# Table of volume per atom, Poisson's ratio, longitudinal speed of sound and density for crystals of space group I4/mmm

The table lists volume per atom, Poisson's ratio, longitudinal speed of sound and density for 13 crystals of space group I4/mmm, calculated with SevenNet-l3i5 in SevenNet.

| crystal | volume per atom (Å³) | Poisson's ratio | longitudinal speed of sound (km/s) | density (g/cm³) |
|---|---|---|---|---|
| K2Na2I2O | 32.4 | 0.317 | 3.02 | 2.9 |
| Cu2Pt2Te3S | 19.9 | 0.373 | 3.88 | 9.7 |
| InNi3 | 13.0 | 0.357 | 4.82 | 9.3 |
| BaVBi2 | 33.2 | 0.332 | 2.68 | 7.6 |
| MnCo5Pt2 | 12.4 | 0.274 | 4.94 | 12.4 |
| Sc2GaN3 | 11.1 | 0.250 | 8.43 | 5.0 |
| Sc2InN3 | 12.0 | 0.256 | 7.62 | 5.7 |
| Ag3W | 17.4 | 0.373 | 3.88 | 12.1 |
| Sc2AlN3 | 10.7 | 0.237 | 9.81 | 4.1 |
| Co2NiCu | 11.1 | 0.344 | 6.26 | 9.0 |
| TiTa2Mo2C5 | 10.7 | 0.316 | 6.70 | 10.2 |
| PtRhRu2 | 14.5 | 0.354 | 5.28 | 14.4 |
| Cs2CdCl4 | 35.5 | 0.378 | 2.51 | 3.5 |

The Poisson's ratio is highest for Cs2CdCl4 (0.378) and lowest for Sc2AlN3 (0.237). Crystals with a higher longitudinal speed of sound tend to have a lower Poisson's ratio. The tendency does not hold in every case. Compare InNi3 and K2Na2I2O: the former has the higher longitudinal speed of sound (4.82 km/s against 3.02 km/s), but its Poisson's ratio is higher (0.357 against 0.317). Longitudinal speed of sound: 3.88 km/s (Cu2Pt2Te3S) against 2.68 km/s (BaVBi2). Poisson's ratio: 0.373 (Cu2Pt2Te3S) against 0.332 (BaVBi2). Here too the longitudinal speed of sound of Cu2Pt2Te3S is higher and its Poisson's ratio is higher, contrary to the tendency. Replacing one element by the next member of its group raises the Poisson's ratio at every step: Sc2AlN3 0.237, Sc2GaN3 0.250, Sc2InN3 0.256.